Calculated minimum direct gap, density and mean nearest-neighbour distance for crystals that contain oxygen

The following table gives the minimum direct gap, density and mean nearest-neighbour distance of 9 crystals that contain oxygen. The values are results of B3PW91 calculations carried out in VASP. Only the mean atomic mass is not a computed value. It is given by the formula of each crystal.

```
crystal                    minimum direct gap (eV)  density (g/cm³)  mean atomic mass (u)  mean nearest-neighbour distance (Å)
HfSiO4 (I4_1/amd)                              7.8            6.986                  45.1                                1.705
SrSiO3 (cubic perovskite)                      5.6            5.531                  32.7                                1.983
SiPbO3 (cubic perovskite)                      4.7            9.193                  56.7                                2.010
BaSiO3 (cubic perovskite)                      3.5            6.524                  42.7                                2.050
ScAgO2 (R-3m)                                  4.5            5.489                  46.2                                2.090
YAgO2 (R-3m)                                   4.8            5.729                  57.2                                2.118
LaSO (Cmce)                                    3.6            5.308                  62.3                                2.286
SrO (zinc blende)                              5.1            3.908                  51.8                                2.427
SrO (rock salt)                                5.2            4.980                  51.8                                2.585
```

The density and the mean nearest-neighbour distance broadly run against each other: crystals whose density is higher mostly have a smaller mean nearest-neighbour distance. An exception is BaSiO3: its density is higher than that of SrSiO3 (6.524 g/cm³ against 5.531 g/cm³), yet its mean nearest-neighbour distance is larger (2.050 Å against 1.983 Å). The 4 crystals that contain silicon have a mean density of 7.058 g/cm³, the remainder one of 5.083 g/cm³. Of the crystals in the table, SiPbO3 has the highest density, at 9.193 g/cm³, and SrO (zinc blende) the lowest, at 3.908 g/cm³.